## Minimum direct gap, electron affinity and ionisation energy of films with (110) faces

The minimum direct gap, electron affinity and ionisation energy below are computed values. We got them with r2SCAN in VASP, for 16 films with (110) faces. Before these runs, the structures had already been relaxed, using PBEsol.

| crystal | crystal structure | film | minimum direct gap (eV) | electron affinity (eV) | ionisation energy (eV) |
|---|---|---|---|---|---|
| NaLiCl2(110) | P4/mmm | 8.1 Å | 6.182 | 0.9 | 7.06 |
| Li3Al3Cl2F10(110) | – | 9 Å, Cl at the surface | 6.068 | 2.5 | 8.55 |
| KF(110) | rock salt | 9.4 Å | 5.524 | 0.4 | 5.95 |
| CsRbCl2(110) | P4/mmm | 13.5 Å | 5.325 | 0.7 | 6.04 |
| AlN(110) | zinc blende | 6.2 Å | 3.214 | 3.0 | 5.98 |
| SiC(110) | zinc blende | 9.2 Å, H-capped | 2.406 | 2.9 | 5.31 |
| AlP(110) | zinc blende | 13.6 Å | 1.691 | 4.6 | 6.00 |
| BP(110) | zinc blende | 14.4 Å | 1.656 | 5.1 | 5.70 |
| SiGe(110) | zinc blende | 7.8 Å, H-capped | 1.485 | 3.3 | 4.74 |
| SrO(110) | rock salt | 5.4 Å | 1.462 | 1.4 | 2.90 |
| CaH2(110) | fluorite | 11.4 Å | 1.180 | 2.0 | 3.13 |
| CdO(110) | zinc blende | 5.4 Å | 1.032 | 4.6 | 5.66 |
| PbTe(110) | rock salt | 11.4 Å | 0.673 | 4.2 | 4.64 |
| Zr3Sn3Te2S10(110) | – | 8 Å, Te at the surface | 0.498 | 5.3 | 5.81 |
| GeSnTe2(110) | P4/mmm | 12.2 Å | 0.490 | 3.8 | 4.14 |
| ZnO(110) | rock salt | 9.1 Å | 0.466 | 4.8 | 5.26 |

Put the minimum direct gap next to the ionisation energy. Mostly, when one goes up, so does the other. The trend isn't perfect. Compare SiGe(110) with Zr3Sn3Te2S10(110). Minimum direct gap: 1.485 eV and 0.498 eV. Ionisation energy: 4.74 eV and 5.81 eV. So SiGe(110) has the larger minimum direct gap, but its ionisation energy is lower. Mean minimum direct gap: 5.858 eV for the 3 crystals that contain chlorine, 1.675 eV for the others. For the minimum direct gap, the two ends are NaLiCl2(110) at 6.182 eV and ZnO(110) at 0.466 eV.